Below are the density, heat capacity at 300 K, Grüneisen parameter and Debye temperature of 9 crystals that contain copper. The calculations used PBEsol as implemented in Quantum ESPRESSO 7.5.

| crystal | density (g/cm³) | isobaric heat capacity at 300 K (J/(K·mol of atoms)) | Grüneisen parameter at 300 K | elastic Debye temperature (K) |
|---|---|---|---|---|
| YScCu2 (Heusler) | 5.9 | 25.0 | 1.490 | 302.70 |
| ZrZnCu2 (Heusler) | 8.3 | 24.5 | 1.906 | 333.28 |
| Cu6AuPt (Fm-3m) | 12.9 | 24.4 | 2.198 | 339.08 |
| HfAlCu2 (Heusler) | 9.6 | 24.1 | 1.783 | 330.46 |
| ScAlCu2 (Heusler) | 5.8 | 23.9 | 1.841 | 423.20 |
| AlCuTe2 (I-42d) | 5.3 | 23.5 | 0.820 | 242.54 |
| CuS2 (Pnnm) | 4.5 | 23.3 | 1.540 | 382.58 |
| CuScO2 (P6_3/mmc) | 4.7 | 19.6 | 0.375 | 457.59 |
| AlGa2Cu3O6 (C2/m) | 5.9 | 19.0 | 1.097 | 517.29 |

The density ranges from 4.5 g/cm³ for CuS2 to 12.9 g/cm³ for Cu6AuPt. Crystals with a larger Grüneisen parameter mostly have a higher density as well. CuS2 and AlCuTe2 run counter to this tendency. The Grüneisen parameter of CuS2 (1.540) exceeds that of AlCuTe2 (0.820), whereas the density of CuS2 (4.5 g/cm³) is lower than that of AlCuTe2 (5.3 g/cm³).